We calculated the maximum atomic spin moments of 14 crystals of space group C2/m with LDA, using FLEUR MaX-R8.1, and collected the results in this table. The crystal structures were relaxed with PBEsol before these calculations. The mean atomic mass is taken from the formula rather than from the calculations.

```
crystal	max. spin moment of an atom (μB)	mean atomic mass (u)
Co5NiIr2	1.594	92.2
FeCo6Pt7	2.812	126.8
MnFe2Ni3	2.154	57.1
MgFeO2	3.376	28.0
Fe3CoNi8	2.699	58.0
MnCrB8	0.355	19.3
CrNiB8	0.000	19.7
MnCoGe2	0.494	64.8
TiNb2VSe8	0.958	76.4
MnFe3Ni8	2.661	57.7
Co2PdPt	1.834	104.8
CoCuAu2	1.617	129.1
Co3NiIr2	1.391	103.3
Fe3Ni8Ru	2.638	61.5
```

Knowing the mean atomic mass of a crystal here doesn't tell you much about its maximum atomic spin moment. The mean maximum atomic spin moment is 2.723 μB across the 6 crystals that contain iron, compared with 1.030 μB across the others.